So far, 10 crystals that contain iron have been calculated with PBEsol in VASP, and their maximum atomic spin moment and degree of spin polarisation near the Fermi level are listed in the table. Before these calculations, all structures were relaxed with PBE. The column of mean atomic masses follows from each formula and needs no calculation.

```json
[
  {"crystal": "GaFe2Ag4Si", "structure": "R-3m", "max. spin moment of an atom (μB)": 2.94, "mean atomic mass (u)": 80, "degree of spin polarisation (%)": 74.0},
  {"crystal": "Fe3Co2Ni", "structure": "Cmmm", "max. spin moment of an atom (μB)": 2.74, "mean atomic mass (u)": 57, "degree of spin polarisation (%)": 72.8},
  {"crystal": "Fe3Ni2", "structure": "R-3m", "max. spin moment of an atom (μB)": 2.70, "mean atomic mass (u)": 57, "degree of spin polarisation (%)": 71.3},
  {"crystal": "FeNi6Pt", "structure": "Fm-3m", "max. spin moment of an atom (μB)": 3.01, "mean atomic mass (u)": 75, "degree of spin polarisation (%)": 69.9},
  {"crystal": "FeCo3Ni3Pt", "structure": "P4mm", "max. spin moment of an atom (μB)": 2.73, "mean atomic mass (u)": 75, "degree of spin polarisation (%)": 66.0},
  {"crystal": "Fe4Ni", "structure": "R-3m", "max. spin moment of an atom (μB)": 2.54, "mean atomic mass (u)": 56, "degree of spin polarisation (%)": 59.6},
  {"crystal": "FeMoAs2", "structure": "Pmn2_1", "max. spin moment of an atom (μB)": 1.92, "mean atomic mass (u)": 75, "degree of spin polarisation (%)": 58.5},
  {"crystal": "FeCoB2", "structure": "I-4m2", "max. spin moment of an atom (μB)": 1.59, "mean atomic mass (u)": 34, "degree of spin polarisation (%)": 47.2},
  {"crystal": "Fe3Ni2", "structure": "I4/mmm", "max. spin moment of an atom (μB)": 2.63, "mean atomic mass (u)": 57, "degree of spin polarisation (%)": 34.9},
  {"crystal": "FeSi", "structure": "NiAs type", "max. spin moment of an atom (μB)": 0.84, "mean atomic mass (u)": 42, "degree of spin polarisation (%)": 5.4}
]
```

Among these crystals, FeNi6Pt has the largest maximum atomic spin moment (3.01 μB) and FeSi the smallest (0.84 μB). Looking across the table, maximum atomic spin moment and degree of spin polarisation near the Fermi level tend to rise together, although the trend is not strict. For FeNi6Pt and Fe3Co2Ni, things go the other way: FeNi6Pt leads in maximum atomic spin moment with 3.01 μB against 2.74 μB, but its degree of spin polarisation near the Fermi level is lower, at 69.9 % compared with 72.8 %. Fe3Ni2 (I4/mmm) and FeMoAs2 also go against the tendency. Although the maximum atomic spin moment of Fe3Ni2 (I4/mmm) is larger (2.63 μB against 1.92 μB), its degree of spin polarisation near the Fermi level of 34.9 % is lower than the 58.5 % found for FeMoAs2. Of the crystals listed, 6 contain nickel. Their mean maximum atomic spin moment is 2.73 μB, while the remaining ones average 1.82 μB.